### Calculated values of band gap, minimum optical phonon frequency, maximum zone-centre phonon frequency without LO shift and density for crystals of three elements

We calculated the band gap, minimum optical phonon frequency, maximum zone-centre phonon frequency without LO shift and density of 6 crystals of three elements with r2SCAN, using VASP, and collect the results in the table below.

```
crystal          structure  band gap (eV)  min. optical phonon at Γ (cm⁻¹)  max. phonon at Γ, no LO shift (cm⁻¹)  density (g/cm³)
Pb4Se3S             P4/mmm            0.6                           -44.38                                   175            7.907
In3SbP2              I-4m2            0.3                            46.18                                   306            5.104
CaHfO3    cubic perovskite            4.3                          -153.90                                   636            6.576
TiGeO4               F-43m            4.8                           -49.15                                  1042            2.225
AlNi4Ge3             Im-3m            0.0                            30.57                                   293            8.130
NbAlCu2             P4/mmm            0.0                           147.09                                   298            7.432
```

In general, the band gap decreases as the minimum optical phonon frequency increases, so that a higher minimum optical phonon frequency mostly goes with a smaller band gap. For In3SbP2 and AlNi4Ge3 the trend is reversed: In3SbP2 has the higher minimum optical phonon frequency of the two (46.18 cm⁻¹ against 30.57 cm⁻¹), while its band gap is larger (0.3 eV against 0.0 eV). As is customary, the table gives imaginary phonon frequencies with a negative sign, and each of them signals that the structure in this form is unstable.